A table of mean nearest-neighbour distance and basal-plane product of resistivity and mean free path for crystals of two elements

For 17 crystals of two elements, the mean nearest-neighbour distance and basal-plane product of resistivity and mean free path were calculated with PBEsol using the unnamed code, and the results are collected in the following table. The mean atomic mass in the table is not a result of the calculations but follows from the formula.

```
crystal  structure  mean atomic mass (u)  mean nearest-neighbour distance (Å)  basal-plane product of resistivity and mean free path (×10⁻¹⁶ Ω m²)
Ti3C2        P-3m1                 33.52                                 2.09                                                                 13.0
Na2F     CdI2 type                 21.66                                 2.37                                                                 19.2
Ca2N          R-3m                 31.39                                 2.40                                                                 21.9
NbW3        P4/mmm                161.11                                 2.75                                                                  9.1
AlAg5        P-62m                 94.39                                 2.82                                                                 11.7
ZrS      NiAs type                 61.64                                 2.61                                                                 17.7
NbW         P4/mmm                138.37                                 2.77                                                                  6.9
Ga2Cu3        R-3m                 66.02                                 2.45                                                                  9.4
NiCu2       I4/mmm                 61.93                                 2.47                                                                  6.1
Ti2C          R-3m                 35.91                                 2.10                                                                 10.3
AgSn3        P-3m1                116.00                                 3.05                                                                  7.7
Ta2W         P-3m1                181.91                                 2.78                                                                  6.1
TaAl5          R32                 52.64                                 2.74                                                                 23.8
Ta2P3        P-6m2                 90.96                                 2.36                                                                 19.4
IrRu3        P-6m2                123.86                                 2.63                                                                  5.0
Ta2B     CdI2 type                124.24                                 2.24                                                                  7.8
Sc2O      I4_1/amd                 35.30                                 2.18                                                                 18.8
```

TaAl5 has the largest basal-plane product of resistivity and mean free path in the table, 23.8 ×10⁻¹⁶ Ω m², and IrRu3 the smallest basal-plane product of resistivity and mean free path, 5.0 ×10⁻¹⁶ Ω m². In most cases, a crystal with a larger basal-plane product of resistivity and mean free path has a lower mean atomic mass. An exception to the tendency is found in Ta2P3 and Ti2C, where the basal-plane product of resistivity and mean free path is larger for Ta2P3 (19.4 ×10⁻¹⁶ Ω m² versus 10.3 ×10⁻¹⁶ Ω m²) while the mean atomic mass of Ta2P3 is higher (90.96 u versus 35.91 u). A mean basal-plane product of resistivity and mean free path of 7.4 ×10⁻¹⁶ Ω m² is found for the 3 crystals that contain tungsten, compared with 13.7 ×10⁻¹⁶ Ω m² for the others.